# The volume per atom, density and formation energy of crystals of two elements

For 10 crystals of two elements we list here the volume per atom, density and formation energy, which were obtained from calculations with PET-MAD-S 1.6+D3(BJ), carried out in UPET 0.3.1. Unlike the other columns, the mean atomic mass requires no calculation of this kind, since it is fixed by the formula alone.

| crystal | mean atomic mass (u) | volume per atom (Å³) | density (g/cm³) | formation energy (eV/atom) |
|---|---|---|---|---|
| BiI3 (R-3) | 147.42 | 42.311 | 5.8 | -0.800 |
| InSb (zinc blende) | 118.29 | 34.423 | 5.7 | -0.208 |
| MgTe (rock salt) | 75.95 | 25.735 | 4.9 | -1.016 |
| CdCl2 (P-4m2) | 61.10 | 27.821 | 3.6 | -1.313 |
| SrSi2 (P4_332) | 47.93 | 22.828 | 3.5 | -0.446 |
| GaN (NiAs type) | 41.87 | 9.550 | 7.3 | -0.129 |
| Ge3N4 (I-43d) | 39.13 | 11.145 | 5.8 | -0.188 |
| MgF2 (fluorite) | 20.77 | 9.803 | 3.5 | -3.730 |
| MgF2 (rutile) | 20.77 | 10.693 | 3.2 | -3.883 |
| BeS (zinc blende) | 20.54 | 14.200 | 2.4 | -1.294 |

- Of the crystals listed, GaN has the highest density, 7.3 g/cm³, and BeS the lowest, at 2.4 g/cm³.
- The formation energy broadly follows the density, so that crystals whose density is higher tend to have a formation energy that is higher too.
- The tendency does not hold everywhere. Compared with SrSi2, MgTe has the higher density (4.9 g/cm³ against 3.5 g/cm³) but a formation energy that is lower, -1.016 eV/atom against -0.446 eV/atom.
- The tendency is broken as well by MgF2 (fluorite) and BeS. Of the two, MgF2 (fluorite) has the higher density (3.5 g/cm³ against 2.4 g/cm³), whereas its formation energy is lower: -3.730 eV/atom for MgF2 (fluorite) and -1.294 eV/atom for BeS.